# Degree of spin polarisation near the Fermi level, maximum atomic spin moment and formation energy across a set of crystals that contain cobalt

The table below gives the degree of spin polarisation near the Fermi level, maximum atomic spin moment and formation energy of 13 crystals that contain cobalt, calculated with PBEsol in Quantum ESPRESSO 7.5.

\begin{tabular}{lrrr}
\hline
crystal & degree of spin polarisation (\%) & max. spin moment of an atom (μB) & formation energy (eV/atom) \\
\hline
MnCoAg2O4 (I-4m2) & 42.0 & 3.15 & -0.596 \\
Fe2CoNi3Pt2 (Pmmm) & 43.4 & 2.96 & -0.156 \\
MnCo2Ni4Pt (Pmm2) & 32.8 & 2.80 & -0.014 \\
FeCoPt (Imm2) & 66.5 & 2.76 & -0.078 \\
Fe3Co2Ni (P-3m1) & 74.7 & 2.73 & 0.016 \\
FeCo7 (P4/mmm) & 70.2 & 2.58 & 0.020 \\
CoNiO2 (P4/mmm) & 55.5 & 2.24 & -0.513 \\
CoNi2Pt2 (Imm2) & 66.4 & 1.95 & -0.025 \\
Co3Ni3Pt2 (P4mm) & 63.2 & 1.86 & -0.069 \\
Co5Ni4Pd (P3m1) & 68.2 & 1.85 & 0.047 \\
CoAg2 (I4/mmm) & 75.7 & 1.84 & 0.356 \\
CoNi6Cu (P4/mmm) & 71.8 & 1.83 & 0.009 \\
CoRu2 (P6\_3/mmc) & 3.7 & 1.19 & 0.109 \\
\hline
\end{tabular}

- Here maximum atomic spin moment and formation energy tend to go in opposite directions: where the maximum atomic spin moment is larger, the formation energy is mostly lower.
- A counterexample is MnCo2Ni4Pt, which has a larger maximum atomic spin moment than CoNiO2 (2.80 μB against 2.24 μB) and still a formation energy that is higher (−0.014 eV/atom against −0.513 eV/atom).
- The maximum atomic spin moment hardly differs between Co3Ni3Pt2 (1.86 μB) and CoAg2 (1.84 μB). The formation energy, on the other hand, does: −0.069 eV/atom against 0.356 eV/atom.
- If we sort the table by formation energy, CoAg2 comes out on top with 0.356 eV/atom and MnCoAg2O4 at the bottom with −0.596 eV/atom.

Keep in mind that such calculations say nothing about whether every one of these crystals can actually be made, and some are known only on paper.